Table of substitution energy, distance to the site's neighbours and change in volume per atom: point defects in crystals that contain oxygen

The table lists substitution energy, distance to the site's neighbours and change in volume per atom for 6 point defects in crystals that contain oxygen, calculated with r2SCAN in the unnamed plane-wave code.

| crystal | crystal structure | defect | substitution energy (eV) | mean distance to neighbours (Å) | change in volume (%) |
|---|---|---|---|---|---|
| Ce2YO3 | P-3m1 | Lu-doped, cell of 24 atoms | 0.143 | 2.2763 | -0.60 |
| LaNbO4 | I4_1/a | Ru-doped, cell of 48 atoms | 8.020 | 1.8321 | 0.01 |
| Y2BiO2 | I4/mmm | N-doped, −0.75% biaxial strain in the (001) plane, cell of 25 atoms | 4.286 | 2.1634 | 2.27 |
| RuO2 | Pa-3 | Cl-doped, cell of 24 atoms | 2.885 | 2.1669 | 4.32 |
| ZrSiO4 | I4_1/a | S-doped, cell of 24 atoms | 5.604 | 2.1639 | 5.12 |
| SiO2 | P4_12_12 | Cd-doped, cell of 24 atoms | 10.853 | 2.1070 | 10.42 |

The highest substitution energy belongs to Cd-doped SiO2 (10.853 eV), the lowest to Lu-doped Ce2YO3 (0.143 eV). A higher substitution energy tends to go with a smaller distance to the site's neighbours. Compare S-doped ZrSiO4 with N-doped Y2BiO2. With 5.604 eV, S-doped ZrSiO4 has the higher substitution energy (against 4.286 eV), yet its distance to the site's neighbours of 2.1639 Å is larger than the 2.1634 Å of N-doped Y2BiO2. The defects are neutral. Their energies are for atoms exchanged with the pure elements.